The table lists the volume per atom, formation energy and shear modulus of 7 crystals of three elements, all calculated with PET-OMat-S in UPET 0.3.1.

| crystal | structure | volume per atom (Å³) | formation energy (eV/atom) | shear modulus (GPa) |
|---|---|---|---|---|
| Cd2PCl | P3m1 | 29.48 | -0.4517 | 10 |
| AgInTe2 | R3m | 35.31 | -0.2536 | 10 |
| Co2NiPt3 | Cmmm | 13.41 | -0.0988 | 96 |
| Na2Be3S4 | P-6m2 | 20.41 | -0.9608 | 19 |
| Th2GdFe9 | R3m | 15.59 | -0.0349 | 32 |
| LuFePt | Imma | 16.77 | -0.7366 | 63 |
| Al4As3P | Amm2 | 22.85 | -0.5115 | 41 |

Where the volume per atom is larger, the shear modulus tends to be lower. The tendency fails for LuFePt against Th2GdFe9: the volume per atom of LuFePt is larger (16.77 Å³ versus 15.59 Å³), and still its shear modulus is higher (63 GPa versus 32 GPa).